**Computed density of states near the Fermi level, formation energy and degree of spin polarisation near the Fermi level in crystals that contain cobalt**

For 11 crystals that contain cobalt, the density of states near the Fermi level, formation energy and degree of spin polarisation near the Fermi level were calculated with PBE in SIESTA, and the results are collected in the table. The mean atomic mass requires no calculation beyond the formula, so it is not a computed result.

```
crystal,structure,mean atomic mass (u),DOS within 0.2 eV of the Fermi level (states/eV per atom),formation energy (eV/atom),degree of spin polarisation (%)
Co3RuSi3Ge,R3,54.34,0.568,-0.44,55
TiCoNiIr,Pmmm,89.43,0.867,-0.49,24
Co2NiCu,P-6m2,60.03,0.918,0.07,66
TiNbAl2Co4,R-3m,53.81,0.447,-0.52,91
CoNi2Ru,F-43m,69.35,1.370,0.22,22
Ta2CoRu,P4/mmm,130.48,0.981,-0.21,15
Fe2CoCu,Cmmm,58.54,0.792,0.08,55
FeCoNi,I4mm,57.82,1.076,-0.01,72
FeCoNi2,P4mm,58.04,0.954,-0.02,67
CoRh,P3m1,80.92,1.347,0.08,24
Fe3CoPt,P4mm,84.31,0.601,-0.13,51
```

The mean atomic mass and the degree of spin polarisation near the Fermi level broadly move in opposite directions: where the mean atomic mass is higher, the degree of spin polarisation near the Fermi level is mostly lower. The trend does not hold everywhere. Compared with Co3RuSi3Ge, FeCoNi2 has a higher mean atomic mass (58.04 u against 54.34 u), but its degree of spin polarisation near the Fermi level is higher (67 % against 55 %). Taking the 3 crystals that contain ruthenium as a group, their mean degree of spin polarisation near the Fermi level is 31 %. The remaining crystals average 56 %.